## Point defects in crystals that contain magnesium: outward shift of the neighbours, gap between filled and empty levels and maximum shift of a host atom

The table below lists the outward shift of the neighbours, gap between filled and empty levels and maximum shift of a host atom of 10 point defects in crystals that contain magnesium, calculated with r2SCAN+rVV10 in the unnamed plane-wave code.

| crystal | crystal structure | defect | mean outward shift of neighbours (Å) | gap between filled and empty levels (eV) | max. shift of a host atom (Å) |
|---|---|---|---|---|---|
| Mg6NiO8 | Fm-3m | Ni-on-Mg antisite, cell of 30 atoms | 0.0 | 0.90 | 0.011 |
| RbMgF3 | cubic perovskite | Rb vacancy, cell of 39 atoms | 0.0 | 0.00 | 0.047 |
| KMgF3 | cubic perovskite | K vacancy, cell of 39 atoms | 0.1 | 0.00 | 0.071 |
| Mg2VO3 | Immm | V vacancy, cell of 47 atoms | 0.1 | 0.00 | 0.164 |
| Mg3BN3 | P4/mmm | Mg vacancy (5-fold site), cell of 55 atoms | 0.2 | 0.00 | 0.170 |
| MgZn3Cd2O6 | Cm | Cd vacancy (site 2 of 2), cell of 35 atoms | 0.0 | 0.00 | 0.228 |
| MgZn2O3 | Cm | O vacancy (site 4 of 6), cell of 35 atoms | -0.2 | 2.45 | 0.236 |
| MgSn2Pb2Se5 | Imm2 | Se-on-Pb antisite (site 2 of 2), cell of 30 atoms | 0.1 | 0.35 | 0.402 |
| Mg2ZnCdO4 | P4/mmm | O vacancy (next to 2 Cd and 4 Mg), cell of 31 atoms | -0.1 | 1.76 | 0.647 |
| MgZn2Te3 | Imm2 | Te vacancy (next to 2 Mg and 2 Zn), cell of 29 atoms | -0.3 | 1.99 | 0.936 |

Crystals with a larger gap between filled and empty levels generally had a smaller outward shift of the neighbours. The Se-on-Pb antisite in MgSn2Pb2Se5 and the Rb vacancy in RbMgF3 went against this trend. The Se-on-Pb antisite in MgSn2Pb2Se5 had the larger gap between filled and empty levels of the two (0.35 eV against 0.00 eV), yet its outward shift of the neighbours was larger: 0.1 Å against 0.0 Å. The outward shift of the neighbours was largest for the Mg vacancy in Mg3BN3 (0.2 Å) and smallest for the Te vacancy in MgZn2Te3 (-0.3 Å).